## Calculated distance to the site's neighbours, maximum gap near the Fermi level and change in volume per atom for lanthanum-doped crystals

The following table gives calculated distance to the site's neighbours, maximum gap near the Fermi level and change in volume per atom for 13 lanthanum-doped crystals. The calculations used r2SCAN and were carried out with the unnamed code.

| crystal | crystal structure | defect | mean distance to neighbours (Å) | max. gap near the Fermi level (eV) | change in volume (%) |
|---|---|---|---|---|---|
| Mg2Zn3O5 | R-3m | La-doped, cell of 40 atoms | 2.313 | 2.28 | 6.8 |
| ZrO2 | rutile | La-doped, cell of 24 atoms | 2.349 | 4.13 | 4.6 |
| Sc2O3 | C2/m | La-doped, cell of 30 atoms | 2.383 | 4.13 | 4.4 |
| HfNb3O6 | R-3 | La-doped, cell of 40 atoms | 2.341 | 1.07 | 2.8 |
| ZrSiC2 | P6_3mc | La-doped, cell of 32 atoms | 2.356 | 0.37 | 2.1 |
| Sr2NiTeO6 | I4/m | La-doped, cell of 50 atoms | 2.623 | 1.59 | 0.9 |
| Ca5P8 | C2/m | La-doped, cell of 26 atoms | 3.070 | 1.28 | 0.6 |
| SrO2 | Cmcm | La-doped, cell of 36 atoms | 2.483 | 1.63 | 0.3 |
| ThPtSn | half-Heusler | La-doped, cell of 24 atoms | 3.030 | 0.83 | 0.2 |
| SrTiO3 | I4/mcm | La-doped, cell of 40 atoms | 2.724 | 2.52 | 0.2 |
| BaSrHfTiO6 | F-43m | La-doped, cell of 40 atoms | 2.776 | 3.16 | -0.5 |
| BaTe2O6 | Cmcm | La-doped, cell of 36 atoms | 2.824 | 2.05 | -1.2 |
| BaCuSi2P3 | P2_1/m | La-doped, cell of 42 atoms | 3.301 | 0.46 | -2.9 |

- Values of the distance to the site's neighbours lie between 2.313 Å, for La-doped Mg2Zn3O5, and 3.301 Å, for La-doped BaCuSi2P3.
- The change in volume per atom and the distance to the site's neighbours broadly move in opposite directions: where the change in volume per atom is larger, the distance to the site's neighbours is usually smaller.
- The tendency does not hold for La-doped Ca5P8 and La-doped BaSrHfTiO6. Although the change in volume per atom of La-doped Ca5P8 is larger (0.6 % compared with -0.5 %), its distance to the site's neighbours, 3.070 Å, is larger than that of La-doped BaSrHfTiO6, 2.776 Å.
- For the 9 crystals that contain oxygen, the distance to the site's neighbours averages 2.535 Å. The other crystals average 2.939 Å.